For 8 point defects in crystals that contain silicon, the table gives the maximum shift of a host atom, defect formation energy and gap between filled and empty levels as calculated with PBEsol in GPAW.

| crystal | crystal structure | defect | max. shift of a host atom (Å) | defect formation energy (eV) | gap between filled and empty levels (eV) |
|---|---|---|---|---|---|
| Si2Ge | Cm | Ge-on-Si antisite (site 2 of 8), cell of 24 atoms | 0.04 | -0.03 | 0.4 |
| Si7Ge | Cm | Si-on-Ge antisite, cell of 32 atoms | 0.04 | -0.09 | 0.3 |
| SiGe | Cm | Si-on-Ge antisite (site 1 of 6), cell of 36 atoms | 0.06 | 0.23 | 0.2 |
| Ge2SiN4 | Cc | Si-on-Ge antisite (site 2 of 2), cell of 28 atoms | 0.10 | -2.25 | 2.5 |
| Si3Ge3N8 | R3 | Si vacancy, cell of 27 atoms | 0.28 | 10.27 | 0.0 |
| Si2Ge2SnC | P3m1 | Sn vacancy, cell of 23 atoms | 0.45 | 3.82 | 0.0 |
| SiC | Cm | C interstitial, cell of 25 atoms | 0.75 | 3.14 | 0.0 |
| Si5Ge3 | Pm | Xe interstitial, cell of 33 atoms | 1.64 | 6.11 | 0.0 |

A larger gap between filled and empty levels mostly goes with a lower defect formation energy. A counterexample is the Ge-on-Si antisite in Si2Ge, whose gap between filled and empty levels of 0.4 eV is larger than the 0.3 eV of the Si-on-Ge antisite in Si7Ge, while its defect formation energy, -0.03 eV, is higher than the -0.09 eV found for the Si-on-Ge antisite in Si7Ge.